### Data set of point defects in crystals that contain nitrogen with density of states near the Fermi level, change in volume per atom and distance to the site's neighbours

In this table, 18 point defects in crystals that contain nitrogen appear with their density of states near the Fermi level, change in volume per atom and distance to the site's neighbours. None of the numbers were measured. All were calculated with r2SCAN in the unnamed code.

```
crystal     crystal structure                      defect  DOS within 0.4 eV of the Fermi level (states/eV per atom)  change in volume (%)  mean distance to neighbours (Å)
Zr3HfNb2N6              P-6m2                    8.33% Sn                                                      0.322                   0.8                             2.40
NbMoN2                  P-6m2                       25% C                                                      0.256                   0.9                             2.21
Zr4CN3                   Pmmm  Se-doped, cell of 32 atoms                                                      0.315                   3.7                             2.54
Hf2TiNb3N6               P3m1   S-doped, cell of 48 atoms                                                      0.306                   2.1                             2.38
ThN                 rock salt  Br-doped, cell of 32 atoms                                                      0.424                   2.9                             2.81
Ta6C2N                   P312   B-doped, cell of 27 atoms                                                      0.324                   0.7                             2.21
ZrTi4N5                  R-3m                       20% B                                                      0.349                   3.7                             2.20
VW2N3                    Amm2                      10% Sn                                                      0.461                   2.1                             2.31
WMo7N8                   Pmm2                     12.5% P                                                      0.413                   5.8                             2.34
Ti4C3N                   R-3m   P-doped, cell of 32 atoms                                                      0.194                   3.7                             2.32
Ti2N                   rutile                    12.5% Hf                                                      0.461                   3.3                             2.17
ZrHfTi4N6                C2/m                     16.7% C                                                      0.351                   1.3                             2.19
HfTi5N6                  C2/m  Nb-doped, cell of 36 atoms                                                      0.393                   0.7                             2.20
AlTlNi6N2              P4/mmm                    8.33% Zn                                                      0.452                   2.5                             2.00
Sr3MnN3                P6_3/m   P-doped, cell of 28 atoms                                                      0.311                   5.7                             2.16
WN                    WC type                    5.56% Sb                                                      0.387                   3.8                             2.42
W6MoN7                  P-6m2                    4.76% Cl                                                      0.483                   3.0                             2.49
HfN                 rock salt                    6.25% Zr                                                      0.288                   0.3                             2.30
```

Knowing the distance to the site's neighbours of a crystal here says little about its change in volume per atom. The largest distance to the site's neighbours in the table belongs to Br-doped ThN, at 2.81 Å, and the smallest to AlTlNi6N2 with 8.33% Zn, at 2.00 Å. With distance to the site's neighbours values of 2.32 Å and 2.30 Å, P-doped Ti4C3N and HfN with 6.25% Zr are almost alike in this respect. Their change in volume per atom, however, differs clearly, at 3.7 % and 0.3 %.